### Memo on distance to the site's neighbours, change in volume per atom and substitution energy of point defects in crystals that contain arsenic

This memo covers 8 point defects in crystals that contain arsenic. For each one the table gives the distance to the site's neighbours, change in volume per atom and substitution energy, calculated with PET-OMat-S in UPET.

| crystal | crystal structure | defect | mean distance to neighbours (Å) | change in volume (%) | substitution energy (eV) |
|---|---|---|---|---|---|
| In4BSb3As2 | R3m | Pb-doped, cell of 30 atoms | 2.9126 | 0.959 | 0.6 |
| Al2SbAs | C222 | Sn-doped, cell of 24 atoms | 2.7664 | 1.988 | 0.9 |
| Hf2Ru2AsP | P-6 | Ge-doped, cell of 36 atoms | 2.6904 | 0.086 | 0.2 |
| In5As2P3 | Imm2 | Sn-doped, cell of 30 atoms | 2.6243 | 0.438 | 0.5 |
| NbAs | I4_1md | Mo-doped, cell of 36 atoms | 2.6106 | -0.521 | 1.0 |
| Mg2HfSiAs4 | I-4 | Ga-doped, cell of 32 atoms | 2.4860 | 0.863 | 0.0 |
| CaCo2As2 | I4/mmm | Ni-doped, cell of 25 atoms | 2.3561 | 0.105 | -0.1 |
| ZnSnAs2 | R3m | C-doped, cell of 28 atoms | 2.0537 | -4.069 | 2.9 |

Of all entries, Sn-doped Al2SbAs shows the largest change in volume per atom (1.988 %), while C-doped ZnSnAs2 shows the smallest change in volume per atom (-4.069 %). The data show a positive link between distance to the site's neighbours and change in volume per atom, although some crystals may not follow it. Not every crystal fits. Compared with Ga-doped Mg2HfSiAs4, Ge-doped Hf2Ru2AsP has a larger distance to the site's neighbours (2.6904 Å versus 2.4860 Å) but a smaller change in volume per atom (0.086 % versus 0.863 %). Mo-doped NbAs and Ni-doped CaCo2As2 are a second exception: Mo-doped NbAs has the larger distance to the site's neighbours (2.6106 Å against 2.3561 Å), yet its change in volume per atom of -0.521 % is smaller than the 0.105 % of Ni-doped CaCo2As2.

For the defects, which are neutral, the energies assume exchange of atoms with the pure elements.